**Band gap and maximum atomic spin moment of crystals that contain rubidium**

I run r2SCAN calculations in VASP 6.6.1 for 10 crystals that contain rubidium, and the table shows the resulting band gap and maximum atomic spin moment. The geometries are those relaxed with PBEsol, a separate step with another method. I include the mean atomic mass for comparison, but it comes straight from the formula, not from the calculations.

```json
[
  {"crystal": "RbKMnF4 (I4mm)", "band gap (eV)": 2.357, "mean atomic mass (u)": 36.50, "max. spin moment of an atom (μB)": 4.611},
  {"crystal": "Rb2KFeF6 (Fm-3m)", "band gap (eV)": 2.719, "mean atomic mass (u)": 37.99, "max. spin moment of an atom (μB)": 4.266},
  {"crystal": "RbMnF3 (cubic perovskite)", "band gap (eV)": 3.739, "mean atomic mass (u)": 39.48, "max. spin moment of an atom (μB)": 4.572},
  {"crystal": "RbCrCuN2 (P-4m2)", "band gap (eV)": 0.000, "mean atomic mass (u)": 45.80, "max. spin moment of an atom (μB)": 2.407},
  {"crystal": "RbTiSeO (Pmm2)", "band gap (eV)": 0.167, "mean atomic mass (u)": 57.08, "max. spin moment of an atom (μB)": 0.862},
  {"crystal": "CsRbMnHgF6 (F-43m)", "band gap (eV)": 1.141, "mean atomic mass (u)": 58.79, "max. spin moment of an atom (μB)": 2.906},
  {"crystal": "Rb2DyCuCl6 (Fm-3m)", "band gap (eV)": 0.000, "mean atomic mass (u)": 60.97, "max. spin moment of an atom (μB)": 4.671},
  {"crystal": "RbRe2O6 (Fd-3m)", "band gap (eV)": 0.000, "mean atomic mass (u)": 61.54, "max. spin moment of an atom (μB)": 1.189},
  {"crystal": "Rb2VAsP (Immm)", "band gap (eV)": 0.000, "mean atomic mass (u)": 65.55, "max. spin moment of an atom (μB)": 1.986},
  {"crystal": "Rb2OsBr3Cl3 (Fmm2)", "band gap (eV)": 0.000, "mean atomic mass (u)": 78.58, "max. spin moment of an atom (μB)": 1.541}
]
```

Of the crystals in the table, 4 contain fluorine. Their mean band gap is 2.489 eV, against 0.028 eV for the others. On the whole, the mean atomic mass falls as the band gap rises: where the band gap is larger, the mean atomic mass tends to be lower. Compare RbMnF3 with RbKMnF4. The band gap is 3.739 eV for RbMnF3 and 2.357 eV for RbKMnF4. The mean atomic mass is 39.48 u and 36.50 u. So RbMnF3 has the larger band gap and yet the higher mean atomic mass. I find the same kind of exception when I compare CsRbMnHgF6 with RbCrCuN2. With 1.141 eV against 0.000 eV, CsRbMnHgF6 has the larger band gap, and still its mean atomic mass is higher: 58.79 u, where RbCrCuN2 gives 45.80 u.